Results for crystals that contain hydrogen: effective hole mass and band gap

The table lists the effective hole mass and band gap of 11 crystals that contain hydrogen. All values come from calculations with LDA in FLEUR. The crystal structures come from an earlier relaxation with a different method, PBEsol.

| crystal | hole mass (mₑ) | band gap (eV) |
|---|---|---|
| CsH (rock salt) | 0.59 | 1.88 |
| KH (rock salt) | 1.03 | 3.06 |
| Mg3SbH3 (Pm-3m) | 0.57 | 1.24 |
| Li2NiH4 (I4/mmm) | 2.08 | 0.38 |
| Li4PH (I4_1/a) | 1.34 | 1.07 |
| BaAlGeH (P3m1) | 0.58 | 0.66 |
| Li4AsH (I4_1/a) | 1.01 | 0.89 |
| RbH (rock salt) | 0.77 | 2.49 |
| Li2PtH4 (I4/mmm) | 0.99 | 1.57 |
| CsK3H4 (Pm-3m) | 0.74 | 2.17 |
| Mg3PH3 (Pm-3m) | 0.70 | 2.07 |

Knowing the effective hole mass of a crystal here says little about its band gap. The 4 crystals that contain lithium have a mean band gap of 0.98 eV, the others a mean of 1.94 eV. Band gaps calculated with LDA are usually smaller than measured ones.